## Volume per atom, net spin moment per atom and formation energy for crystals that contain arsenic

We calculated the volume per atom, net spin moment per atom and formation energy of 11 crystals that contain arsenic with PBE+D3(BJ), using GPAW 26.7.0, and the results are listed below. The mean atomic mass does not come out of the calculations but follows from the chemical formula.

| crystal | structure | volume per atom (Å³) | net moment per atom (μB) | formation energy (eV/atom) | mean atomic mass (u) |
|---|---|---|---|---|---|
| VSbAs2I2 | P-6m2 | 26.869 | 0.160 | -0.099 | 96 |
| VAlAs2I2 | Amm2 | 25.233 | 0.000 | -0.216 | 80 |
| MnCdAsCl | P-6m2 | 24.577 | 1.248 | -0.178 | 69 |
| VBiAs2Cl2 | Pm | 23.697 | 0.297 | -0.380 | 80 |
| ScCuAsCl | R3m | 22.106 | 0.135 | -0.678 | 55 |
| VBiAs2Cl2 | P-6m2 | 21.063 | 0.146 | -0.171 | 80 |
| VAsSe4 | P-6m2 | 20.886 | 0.161 | -0.248 | 74 |
| VAsBr | P3m1 | 19.499 | 0.240 | -0.354 | 69 |
| Fe2AsI | P4mm | 19.464 | 1.154 | 0.024 | 78 |
| V2AsPS6 | Cm | 19.343 | 0.400 | -0.575 | 40 |
| MoAsF | P-6m2 | 15.411 | 0.111 | -0.562 | 63 |

MnCdAsCl comes out on top in net spin moment per atom, at 1.248 μB, while VAlAs2I2 sits at the bottom with 0.000 μB. Knowing the net spin moment per atom of one of these crystals tells you little about its formation energy. Crystals that contain vanadium (7 of them) have a mean net spin moment per atom of 0.201 μB, whereas the other crystals average 0.662 μB.

A calculated crystal is not always one that can be made. Some of the crystals here exist only on paper, and calculations like these cannot settle the question.